The lattice parameter a and density shown here for 12 crystals of space group P4/nmm were obtained by calculation, with PBE+D3 as the method and SIESTA 5.4.2 as the program.

```
crystal	a (Å)	density (g/cm³)
Ag2IBr	4.224	6.67
LaBiS2O	4.054	6.17
Ag2BrCl	4.005	6.07
LaIO	4.152	5.92
BaIF	4.571	5.50
LaClO	4.109	5.40
BaBrF	4.449	5.23
BaSnF4	4.455	5.14
LiSbSe2	4.051	4.91
BaClF	4.356	4.61
KMgBi	4.878	4.50
NaZnP	4.009	3.61
```

- The density spans from 3.61 g/cm³ for NaZnP up to 6.67 g/cm³ for Ag2IBr.
- The density and the lattice parameter a do not appear to be connected in any evident way here.
- Consider the series BaClF 4.61 g/cm³, BaBrF 5.23 g/cm³, BaIF 5.50 g/cm³. Only one element changes, moving down its group, and each step brings a larger value of the density.
- Among the crystals, 3 contain iodine. Their mean density is 6.03 g/cm³, whereas that of the others is 5.07 g/cm³.